# Longitudinal speed of sound, volume per atom and density of states near the Fermi level of elemental crystals from calculation

The following table reports calculated longitudinal speed of sound, volume per atom and density of states near the Fermi level for 8 elemental crystals, obtained with PBE in VASP.

| crystal | longitudinal speed of sound (km/s) | volume per atom (Å³) | DOS within 0.2 eV of the Fermi level (states/eV per atom) |
|---|---|---|---|
| Cr (bcc) | 7.58 | 11.394 | 0.7 |
| Si (I4_1/amd) | 7.68 | 15.322 | 0.4 |
| Ag (P6_3/mmc) | 3.57 | 17.840 | 0.3 |
| Fe (bcc) | 6.09 | 11.328 | 1.0 |
| In (hcp) | 2.38 | 27.664 | 0.5 |
| Sb (R-3m) | 3.23 | 31.773 | 0.1 |
| Ge (Pm-3m) | 4.05 | 19.918 | 0.5 |
| Au (Cmcm) | 3.02 | 18.016 | 0.3 |

Of all entries, the longitudinal speed of sound is highest for Si, at 7.68 km/s, and lowest for In, at 2.38 km/s. The longitudinal speed of sound and the volume per atom are inversely correlated: where the longitudinal speed of sound is higher, the volume per atom is usually smaller. This trend is not without exceptions. Si has a higher longitudinal speed of sound than Fe (7.68 km/s against 6.09 km/s), yet its volume per atom is larger (15.322 Å³ against 11.328 Å³).